The band gap, effective electron mass and effective hole mass shown here for 9 crystals of three elements come from r2SCAN+D3(BJ) calculations run in VASP. The crystal structures were relaxed with PBEsol before these calculations.

\begin{tabular}{lrrrr}
\hline
crystal & structure & band gap (eV) & electron mass (mₑ) & hole mass (mₑ) \\
\hline
AlIn4Sb5 & R3m & 0.4 & 0.028 & 0.068 \\
AlIn4As5 & R3m & 0.5 & 0.034 & 0.086 \\
Si5PbC6 & P3m1 & 0.5 & 0.413 & 0.611 \\
Sn5PbC6 & P3m1 & 0.6 & 0.062 & 0.171 \\
CsGeBr3 & R3m & 0.7 & 0.135 & 0.064 \\
Sn3PbO8 & Cmmm & 0.7 & 0.165 & 1.491 \\
Cd6TeSe5 & R3 & 1.1 & 0.098 & 0.276 \\
Al5As4P & R3m & 1.7 & 0.321 & 0.307 \\
Ge2Se3S & C2 & 1.8 & 0.556 & 0.480 \\
\hline
\end{tabular}

At 0.556 mₑ, the effective electron mass of Ge2Se3S is the largest effective electron mass here. The smallest effective electron mass is that of AlIn4Sb5, at 0.028 mₑ. On the whole, a larger effective electron mass goes along with a larger effective hole mass in this table. CsGeBr3 and AlIn4As5 go against the trend. With 0.135 mₑ against 0.034 mₑ, CsGeBr3 has the larger effective electron mass, yet its effective hole mass of 0.064 mₑ is smaller than the 0.086 mₑ of AlIn4As5.